### Table of volume per atom and band gap for crystals that contain gallium

This entry collects volume per atom and band gap of 17 crystals that contain gallium, each obtained with PBE+D3(BJ) in GPAW 26.7.0.

\begin{tabular}{lrrr}
\hline
crystal & structure & volume per atom (Å³) & band gap (eV) \\
\hline
GaIn2Te4 & P3m1 & 33.04 & 0.0 \\
GaInAg2Te4 & I-4 & 31.62 & 0.3 \\
GaTlTeSe & P-3m1 & 29.69 & 0.0 \\
AlGaTeSe & Pm & 27.22 & 0.6 \\
AlGaSbAs & Pmm2 & 25.86 & 0.2 \\
GaInAs2 & R3m & 25.77 & 0.0 \\
Al2Ga2In4Se5S3 & Pm & 25.73 & 0.9 \\
Ga4In4Se5S3 & P3m1 & 25.68 & 0.6 \\
AlGaInAs3 & P3m1 & 24.71 & 0.2 \\
Ta2GaBiSe8 & P2 & 24.50 & 0.0 \\
Ga3AlAs4 & P3m1 & 23.08 & 0.6 \\
Ga3InAs2P2 & Cm & 23.04 & 0.7 \\
Ga4SeS3 & P-6m2 & 22.46 & 1.3 \\
AlGaInP3 & P3m1 & 22.06 & 1.2 \\
AlGaAsP & R3m & 21.72 & 1.2 \\
Al2Ga3P5 & Cm & 20.52 & 1.6 \\
GaN & NiAs type & 9.87 & 1.1 \\
\hline
\end{tabular}

Crystals with a larger volume per atom mostly have a smaller band gap, though not without exception. Compare AlGaTeSe with Ta2GaBiSe8: the volume per atom is 27.22 Å³ against 24.50 Å³, while the band gap is 0.6 eV against 0.0 eV, so the band gap of AlGaTeSe is larger despite its larger volume per atom. The same deviation occurs for GaInAg2Te4 and GaInAs2. With a volume per atom of 31.62 Å³ against 25.77 Å³, GaInAg2Te4 has the larger volume per atom, while its band gap (0.3 eV) is larger than that of GaInAs2 (0.0 eV). The 4 crystals that contain tellurium have a mean volume per atom of 30.39 Å³, the others one of 22.69 Å³.